For 9 crystals that contain niobium, the elastic constant C33 and Young's modulus listed in the table are results of calculations carried out with UPET at the PET-OMat-S level. The column of mean atomic masses derives from the formulas and not from the calculations.

```
crystal     structure  mean atomic mass (u)  C33 (GPa)  Young's modulus (GPa)
TiNbAl2        I4/mmm                  48.7     184.10                  171.6
Ta2Nb           P-3m1                 151.6     218.92                   85.9
Nb2BiAsS4       P-3m1                  74.7     225.13                   80.6
NbMoSi          P-62m                  72.3     299.69                  285.2
HfTa2Nb2N5       R-3m                  79.6     304.65                  194.7
Nb3V2CN4         R-3m                  44.9     386.53                  255.5
ZrTaNbVC4         R3m                  58.0     449.00                  420.8
HfNbW2C3          R3m                  96.4     473.10                  250.2
Ti2NbN3        I4/mmm                  38.4     549.79                  345.9
```

In most of these crystals a higher Young's modulus is matched by a higher elastic constant C33, although this holds as a tendency rather than a rule. One departure from the trend concerns TiNbAl2 and Nb2BiAsS4. Although the Young's modulus of TiNbAl2 is higher, at 171.6 GPa compared with 80.6 GPa, its elastic constant C33 is lower, 184.10 GPa against 225.13 GPa. TiNbAl2 has the lowest elastic constant C33 in the table, 184.10 GPa, whereas that of Ti2NbN3, 549.79 GPa, is the highest.